Calculations with LAK in VASP 6.6.1 supplied the minimum direct gaps shown below for 16 crystals of space group P6_3/mmc. Before these calculations, the structures were relaxed with PBEsol. Mean atomic masses are derived from the formulae, not from the calculations.

```
crystal  mean atomic mass (u)  minimum direct gap (eV)
ScN                      29.5                      1.8
Si                       28.1                      1.8
K2LiAs                   40.0                      1.1
C                        12.0                      5.4
ScAuO2                   68.5                      2.5
ScGaO3                   32.5                      4.0
CsInO2                   69.9                      3.0
KZnAs                    59.8                      1.2
NaBeAs                   35.6                      2.4
GaBiO3                   65.3                      2.4
Ge                       72.6                      0.4
Cs2Se                   114.9                      2.7
InCuO2                   52.6                      1.4
GaInO3                   46.5                      2.7
KNbO2                    41.0                      1.9
SiGe                     50.4                      1.4
```

The minimum direct gap and the mean atomic mass show no clear relation in this table. The minimum direct gap ranges from 0.4 eV for Ge to 5.4 eV for C. Among the entries, 3 crystals contain potassium. Their mean minimum direct gap is 1.4 eV, while that of the others is 2.5 eV.